# Crystals of space group P4/mmm, calculated bulk modulus and elastic constant C11

Calculations with PET-OMat-S in UPET 0.3.1 gave bulk modulus and elastic constant C11 for 8 crystals of space group P4/mmm, as tabulated below.

```
crystal    bulk modulus (GPa)  C11 (GPa)
TaCrN2                  268.7        404
MnCoPt6                 202.1        269
Fe2CoPt5                174.0        337
PdMoSi2                 170.0        225
Ba2HfMnO6               137.4        254
Ba2VPO6                 120.1        223
HfAl                    104.6        178
Mg6SbPN2                 83.2        146
```

- TaCrN2 has the highest bulk modulus, 268.7 GPa, and Mg6SbPN2 the lowest, 83.2 GPa.
- Bulk modulus and elastic constant C11 tend to rise together: where bulk modulus is higher, elastic constant C11 is usually higher.
- Compare MnCoPt6 and Fe2CoPt5: MnCoPt6 has the higher bulk modulus (202.1 GPa, 174.0 GPa), yet its elastic constant C11 of 269 GPa is lower than that of Fe2CoPt5, 337 GPa.